Distance to the site's neighbours and change in volume per atom in a set of point defects in crystals that contain phosphorus

For this part of the report we calculated the distance to the site's neighbours and change in volume per atom of 11 point defects in crystals that contain phosphorus using MACE-MPA-0 in MACE, and the results are collected in the table.

```
crystal      crystal structure                                                               defect  mean distance to neighbours (Å)  change in volume (%)
NaLiAsPN4                  I-4                                            S-doped, cell of 32 atoms                             2.21                 4.197
Al4As3P                   Pmm2  Ge-doped, −2.4% biaxial strain in the (001) plane, cell of 32 atoms                             2.47                 1.135
Al5InP6                   C222                                           Si-doped, cell of 24 atoms                             2.44                 0.889
Al5GaSb2P4                  Cm                                                               10% Mg                             2.64                 0.863
Al2Ga4P3N3                P3m1                                           Cd-doped, cell of 36 atoms                             2.28                 0.713
AlIn4P5                    R3m                                           As-doped, cell of 30 atoms                             2.64                 0.611
SnP                  rock salt                                           Si-doped, cell of 32 atoms                             2.79                 0.256
AlIn4As2P3                 R3m                                            S-doped, cell of 30 atoms                             2.67                 0.013
Al4Ga2As3P3               P3m1                                           Ge-doped, cell of 48 atoms                             2.43                −0.185
Al3In3As5P                P3m1                                           Fe-doped, cell of 36 atoms                             2.46                −0.325
NbAsP                     C2/m                                            O-doped, cell of 36 atoms                             1.66                −0.730
```

The largest distance to the site's neighbours we found belongs to Si-doped SnP, at 2.79 Å. The smallest belongs to O-doped NbAsP, at 1.66 Å. The change in volume per atom and the distance to the site's neighbours do not seem to be connected in any clear way here. The 8 crystals that contain aluminium have a mean distance to the site's neighbours of 2.50 Å, compared with 2.22 Å for the others.